# A table of crystals that contain magnesium with band gaps

We ran WC in SIESTA on 7 crystals that contain magnesium. What came out is the band gaps you see in the table. Before these runs, the structures had already been relaxed, using LDA. One column doesn't come from the calculations: the mean atomic mass. You get that from the formula.

```
crystal,structure,mean atomic mass (u),band gap (eV)
MgSiO3,Pbcn,20.1,4.864
MgSiO3,C2/c,20.1,4.797
MgSiO3,R-3,20.1,6.367
MgSiO3,Pnma,20.1,6.165
MgGeN2,Pna2_1,31.2,2.968
MgZn3O4,P3m1,35.6,1.346
MgZn3CdS5,R3m,49.3,1.920
```

The mean atomic mass and the band gap mostly pull in opposite directions. The crystals with the higher mean atomic mass tend to have the smaller band gap. Here's an exception. The mean atomic mass of MgZn3CdS5, 49.3 u, is higher than the 35.6 u of MgZn3O4. Even so, the band gap of MgZn3CdS5 is larger: 1.920 eV, where MgZn3O4 has 1.346 eV.

Average the band gap over the 4 crystals that contain silicon. You get 5.548 eV. Over the rest, 2.078 eV. The band gap runs from 1.346 eV for MgZn3O4 up to 6.367 eV for MgSiO3 (R-3).